### Crystals that contain cadmium and their density and volume per atom

Below, the table shows the density and volume per atom of 7 crystals that contain cadmium, as we calculate them with revPBE in the unnamed code. The formula of each crystal fixes its mean atomic mass, so this column is not a result of the calculations. Volumes from revPBE usually come out slightly larger than measured ones, which makes the densities slightly too low.

| crystal | mean atomic mass (u) | density (g/cm³) | volume per atom (Å³) |
|---|---|---|---|
| CdO (rock salt) | 64.20 | 7.68 | 13.9 |
| CdF2 (fluorite) | 50.14 | 5.84 | 14.2 |
| Cd2C (antifluorite) | 78.94 | 7.50 | 17.5 |
| EuCd2P2 (P-3m1) | 87.75 | 6.05 | 24.1 |
| CdS (zinc blende) | 72.23 | 4.48 | 26.8 |
| CdSe (zinc blende) | 95.69 | 5.18 | 30.7 |
| CdTe (zinc blende) | 120.00 | 5.32 | 37.5 |

Most crystals follow one pattern here: the larger the volume per atom, the higher the mean atomic mass. The trend breaks for CdF2 and CdO. Although the volume per atom of CdF2 is larger (14.2 Å³, compared with 13.9 Å³ for CdO), the mean atomic mass of CdF2 is lower (50.14 u, compared with 64.20 u). We see a steady rise of the volume per atom along CdS 26.8 Å³, CdSe 30.7 Å³, CdTe 37.5 Å³, where each step swaps one element for the next heavier member of its group.